# Films that contain selenium: minimum direct gap and ionisation energy

For 7 films that contain selenium, the minimum direct gap and ionisation energy were calculated with PW91 using SIESTA, and the results are collected in the table below. Prior to these calculations, all structures had been relaxed using PBE.

| crystal | crystal structure | film | minimum direct gap (eV) | ionisation energy (eV) |
|---|---|---|---|---|
| Ge2SnTe2Se(010) | Cm | 4.2 Å | 0.91 | 4.6 |
| Cd5Te2Se2S(11-20) | R3m | 4.5 Å | 2.18 | 5.7 |
| GaTlTeSe(100) | P4/mbm | 8.5 Å | 1.04 | 5.5 |
| MgZn2SeS2(11-20) | P3m1 | 4.0 Å | 3.13 | 6.1 |
| Zn5SeS4(11-20) | R3m | 5.8 Å | 2.62 | 6.1 |
| GeSe2(010) | Fdd2 | 22.1 Å | 1.05 | 5.7 |
| Sc2Se3(010) | Pnma | 5.7 Å | 1.32 | 5.8 |

Of the crystals listed, MgZn2SeS2(11-20) has the largest minimum direct gap, at 3.13 eV, and Ge2SnTe2Se(010) the smallest minimum direct gap, at 0.91 eV. Crystals with a higher ionisation energy tend, on the whole, to have a larger minimum direct gap as well. One departure from the trend involves Sc2Se3(010) and Cd5Te2Se2S(11-20). The ionisation energy is 5.8 eV for Sc2Se3(010) and 5.7 eV for Cd5Te2Se2S(11-20), whereas the minimum direct gap is 1.32 eV and 2.18 eV respectively, so the minimum direct gap of Sc2Se3(010) is smaller despite its higher ionisation energy.